For 10 crystals that contain oxygen, the elastic constant C33, volume per atom and bulk modulus were computed with MACE-MPA-0, using MACE. The results are given in the table.

| crystal | structure | C33 (GPa) | volume per atom (Å³) | bulk modulus (GPa) |
|---|---|---|---|---|
| Al2CO | R3m | 211.9 | 11.64 | 150.50 |
| BaY2FeO6 | R-3 | 101.1 | 15.72 | 73.22 |
| LiNbO3 | R-3 | 127.9 | 11.75 | 74.92 |
| NaTiSnBiO6 | R3 | 184.0 | 12.70 | 123.71 |
| Y2GaTlO6 | R3 | 168.6 | 13.57 | 137.43 |
| ScZn2Al3O8 | R-3m | 370.0 | 10.39 | 179.83 |
| Ti2AgSbO6 | R3 | 18.0 | 14.34 | 35.69 |
| Bi2TeO2 | I4/mmm | 110.6 | 20.57 | 86.98 |
| Hf2NbO6 | P-3m1 | 324.8 | 10.80 | 271.74 |
| CaPbSb4O12 | P-31m | 103.6 | 14.56 | 93.47 |

Crystals with a higher elastic constant C33 mostly have a higher bulk modulus as well, though this is a tendency and not a strict rule. The trend does not hold for LiNbO3 and CaPbSb4O12. The elastic constant C33 is 127.9 GPa for LiNbO3 and 103.6 GPa for CaPbSb4O12, while the bulk modulus is 74.92 GPa and 93.47 GPa respectively, so the bulk modulus of LiNbO3 is lower. Of all the crystals listed, ScZn2Al3O8 has the highest elastic constant C33, at 370.0 GPa. The lowest value belongs to Ti2AgSbO6, at 18.0 GPa.

Keep in mind that these calculations say nothing about whether each crystal can be made. Some of them are known only from calculations.